Sommerfeld coefficient and quasiparticle mass enhancement across crystals that contain molybdenum

For this table we took 20 crystals that contain molybdenum and ran PBEsol+DMFT calculations in w2dynamics to get their Sommerfeld coefficient and quasiparticle mass enhancement. All the crystal structures had been relaxed beforehand with PBEsol, and those were the structures the calculations used. DMFT describes the paramagnet at 600 K. The mean atomic mass column came from the formulas, not from the calculations.

| crystal | structure | Sommerfeld coefficient γ (mJ/(K²·mol of atoms)) | mean atomic mass (u) | mass enhancement |
|---|---|---|---|---|
| Ni3Ag4Mo | R3m | 5.1 | 87.94 | 2.31 |
| Fe3Mo | Cu3Au type | 6.2 | 65.87 | 1.76 |
| MoPbO3 | cubic perovskite | 1.6 | 70.23 | 1.56 |
| BaMoO3 | cubic perovskite | 1.5 | 56.26 | 1.49 |
| ZnMoO3 | R-3 | 2.3 | 41.87 | 1.40 |
| CoPtMo2 | I4/mmm | 2.6 | 111.48 | 1.28 |
| Zn6Mo | Fm-3m | 2.2 | 69.75 | 1.25 |
| ZrVMoN3 | Imm2 | 1.8 | 46.69 | 1.17 |
| RuMo | Pmma | 3.3 | 98.51 | 1.15 |
| MoN | P6_3mc | 0.9 | 54.98 | 1.12 |
| AgPtMo6 | Pm-3 | 2.0 | 109.83 | 1.11 |
| MoP | NiAs type | 1.2 | 63.46 | 1.11 |
| Al2Mo5 | R-3m | 1.8 | 76.24 | 1.11 |
| NbMo | CsCl type | 1.5 | 94.43 | 1.09 |
| Ga6Mo | Fm-3m | 2.4 | 73.47 | 1.09 |
| MoC | NiAs type | 1.1 | 53.98 | 1.09 |
| WMoN2 | P3m1 | 1.5 | 76.95 | 1.07 |
| HfMoSi2C4 | P3m1 | 0.6 | 47.33 | 1.06 |
| TaMo | CsCl type | 1.4 | 138.45 | 1.06 |
| Ga12Mo | Im-3 | 0.5 | 71.74 | 1.03 |

For quasiparticle mass enhancement, the range ran from 1.03 for Ga12Mo up to 2.31 for Ni3Ag4Mo. We saw quasiparticle mass enhancement follow Sommerfeld coefficient in the main, so that a larger Sommerfeld coefficient usually went with a larger quasiparticle mass enhancement. Take Ga6Mo and BaMoO3. Ga6Mo had a larger Sommerfeld coefficient (2.4 mJ/(K²·mol of atoms) vs. 1.5 mJ/(K²·mol of atoms)) but a smaller quasiparticle mass enhancement (1.09 vs. 1.49), which went against the trend.